### Table: electron affinity and minimum direct gap of films with (11-20) faces

This entry records the electron affinity and minimum direct gap of 9 films with (11-20) faces. The values came from PBEsol calculations run in CP2K 2026.2. Structures used here came from an earlier relaxation with PBE.

| crystal | crystal structure | film | electron affinity (eV) | minimum direct gap (eV) |
|---|---|---|---|---|
| Ga3AlN4(11-20) | P3m1 | 4.8 Å | 4.286 | 1.3 |
| GePb3C2(11-20) | P3m1 | 4.0 Å | 4.152 | 0.6 |
| AlIn4P5(11-20) | R3m | 8.3 Å | 4.104 | 1.4 |
| AlAgO2(11-20) | R-3m | 4.4 Å | 4.060 | 1.4 |
| Ge3Sn(11-20) | R3m | 8.5 Å, H-capped | 3.850 | 0.7 |
| Al3GaPN3(11-20) | P3m1 | 4.9 Å | 3.809 | 1.6 |
| TaGaC2(11-20) | R3m | 6.9 Å | 3.640 | 0.7 |
| ScAlGaN3(11-20) | P3m1 | 9.2 Å | 3.371 | 1.1 |
| Si2Ge3Sn(11-20) | P3m1 | 8.2 Å, H-capped | 3.182 | 1.1 |

In this table, knowing the electron affinity of a crystal said little about its minimum direct gap.